**Calculated density of states near the Fermi level, distance to the site's neighbours and change in volume per atom of point defects in crystals that contain carbon**

This table holds calculated density of states near the Fermi level, distance to the site's neighbours and change in volume per atom for 12 point defects in crystals that contain carbon. The method was r2SCAN, run in VASP.

\begin{tabular}{lrrrrr}
\hline
crystal & crystal structure & defect & DOS within 0.4 eV of the Fermi level (states/eV per atom) & mean distance to neighbours (Å) & change in volume (\%) \\
\hline
Ta6CN2 & P-31m & S-doped, cell of 27 atoms & 0.3 & 2.328 & 3.12 \\
Ti7C2N5 & C2/m & 20\% P & 0.4 & 2.399 & 8.87 \\
Hf2Ti3CN4 & I4mm & 25\% Zr & 0.4 & 2.236 & 0.57 \\
Hf4TiC5 & R-3m & 20\% B & 0.2 & 2.361 & 2.34 \\
Si3Ge4Sn3C2 & Pmm2 & 25\% As & 0.2 & 2.537 & 0.86 \\
Si6GeC & R3m & Ga-doped, cell of 32 atoms & 0.1 & 2.297 & -0.27 \\
HfTa4C5 & R-3m & 20\% N & 0.3 & 2.290 & -0.44 \\
Hf3W3C5 & Cm & 11.1\% Ta & 0.3 & 2.201 & -0.70 \\
Zr2Ti2C3N & R3m & 25\% Nb & 0.2 & 2.254 & 1.03 \\
SiC & Cm & Ga-doped, cell of 30 atoms & 0.1 & 2.001 & 1.45 \\
WMoC & Pnc2 & 25\% F & 0.6 & 2.315 & 4.27 \\
Zr2SnC & P6\_3/mmc & 25\% Ga & 0.3 & 3.170 & -1.54 \\
\hline
\end{tabular}

The change in volume per atom is largest for Ti7C2N5 with 20% P and smallest for Zr2SnC with 25% Ga. The values are 8.87 % and -1.54 %. No clear trend links the density of states near the Fermi level to the change in volume per atom in these crystals.